Crystals of three elements: formation energy and volume per atom

Below you'll find the formation energy and volume per atom of 11 crystals of three elements. Everything was calculated in VASP at the PBE level. The mean atomic mass follows directly from the chemical formula, so no calculation was needed for it.

| crystal | formation energy (eV/atom) | mean atomic mass (u) | volume per atom (Å³) |
|---|---|---|---|
| HfNbO4 (P2_1) | −3.002 | 56 | 11.35 |
| MgNi2P (Pnma) | −0.574 | 43 | 12.80 |
| ZnCdO2 (P3m1) | −1.176 | 52 | 14.64 |
| DyGa2Ni3 (P-62m) | −0.560 | 80 | 15.06 |
| Ta4Si3Ge (Pmmm) | −0.181 | 110 | 16.14 |
| Er2Mn6As5 (I4/mmm) | −0.430 | 80 | 16.26 |
| Al4CuPd (P4/mmm) | −0.257 | 46 | 17.04 |
| LiDy2Co2 (P4/mbm) | −0.067 | 90 | 19.14 |
| Ge5Sn3C2 (Imm2) | 0.546 | 74 | 21.91 |
| GeSn3Sb4 (P-3m1) | 0.066 | 114 | 28.70 |
| SrInBi (P6_3/mmc) | −0.468 | 137 | 34.14 |

There's a general trend here: the higher the formation energy, the larger the volume per atom, more or less. Ta4Si3Ge and SrInBi don't follow the trend. The formation energy of Ta4Si3Ge is −0.181 eV/atom, that of SrInBi −0.468 eV/atom, yet Ta4Si3Ge has the smaller volume per atom: 16.14 Å³ against 34.14 Å³.

Ge5Sn3C2 has the highest formation energy here, 0.546 eV/atom. At the other end is HfNbO4, with −3.002 eV/atom. Of the crystals listed, 3 contain germanium. Their formation energy averages 0.144 eV/atom, against −0.817 eV/atom for the remaining ones.